**Volume per atom and bulk modulus computed for crystals that contain indium**

For 16 crystals that contain indium, volume per atom and bulk modulus were computed at the PET-OMAD-S level with UPET 0.3.1, as listed below.

```
crystal              volume per atom (Å³)  bulk modulus (GPa)
Ga2In2AsN3 (Fmm2)                   15.80              117.10
ZnIn (C2/m)                         20.29               52.32
In4AsPN2 (P-42m)                    20.61               83.83
InP (NiAs type)                     20.74               76.45
Al5InP6 (Cm)                        21.21               79.29
In4SeS5 (C2)                        22.54               74.42
In3BAs2P2 (R3m)                     23.11               67.97
AlIn3Sb2PN (Pmm2)                   24.56               63.18
Ga3InSbAs2P (Pm)                    24.75               58.94
In6Se7 (P2_1/m)                     25.30               37.46
GaIn5As6 (Pm)                       27.32               54.00
In4SbAsP2 (P-42m)                   28.24               54.18
GaIn4Sb3P2 (Imm2)                   29.22               50.34
Al4GaIn5Sb8As2 (C2)                 30.30               47.35
Ga3In2Sb5 (R3m)                     30.93               44.64
GaIn4Sb4P (Imm2)                    31.23               44.92
```

Ga2In2AsN3 has the highest bulk modulus in the table, 117.10 GPa, and In6Se7 the lowest, 37.46 GPa. As a rule, the entries with higher bulk moduli show smaller volumes per atom. In3BAs2P2 and ZnIn go against this: In3BAs2P2 has the higher bulk modulus (67.97 GPa against 52.32 GPa), yet its volume per atom is larger, 23.11 Å³ against 20.29 Å³. GaIn4Sb3P2 is another exception. Its bulk modulus is higher than that of In6Se7 (50.34 GPa against 37.46 GPa), yet its volume per atom is larger than that of In6Se7 (29.22 Å³ against 25.30 Å³). Averaged over the 3 crystals that contain nitrogen, the bulk modulus is 88.04 GPa. The remaining entries average 57.10 GPa.